## Minimum optical phonon frequency and transverse speed of sound for a set of crystals that contain oxygen

Below are 12 crystals that contain oxygen with their minimum optical phonon frequency and transverse speed of sound, as calculated using MACE with MACE-MPA-0.

| crystal | structure | min. optical phonon at Γ (cm⁻¹) | transverse speed of sound (km/s) |
|---|---|---|---|
| Cd2GeO4 | I-42d | 53 | 1.51 |
| Ba3Bi2O6 | I4/mmm | 34 | 2.22 |
| NbPbAsO6 | P312 | 58 | 2.51 |
| RbLiTaNbO6 | R3m | 78 | 2.54 |
| Hf2BO | R-3m | 86 | 2.64 |
| Mg2Zn3CdO6 | Cm | 60 | 2.68 |
| Ba2BiAsO6 | Fm-3m | 23 | 2.85 |
| PbSb2O6 | R-3m | 36 | 2.85 |
| Sc2GaInO6 | P-6m2 | -124 | 3.56 |
| La2TiGaO6 | P4/mmm | 39 | 3.57 |
| BaSr2Ge3O9 | P4/mmm | 102 | 4.22 |
| Mg4SiSnO8 | F-43m | 163 | 4.44 |

The highest minimum optical phonon frequency in the table belongs to Mg4SiSnO8 (163 cm⁻¹), the lowest to Sc2GaInO6 (-124 cm⁻¹). In this set, knowing the transverse speed of sound of a crystal says little about its minimum optical phonon frequency. For Sc2GaInO6 and La2TiGaO6, transverse speed of sound is almost identical at 3.56 km/s and 3.57 km/s, whereas minimum optical phonon frequency differs clearly, at -124 cm⁻¹ and 39 cm⁻¹. Reading the table: phonon frequencies listed as negative are imaginary frequencies. Where one appears, the structure is not stable in this form.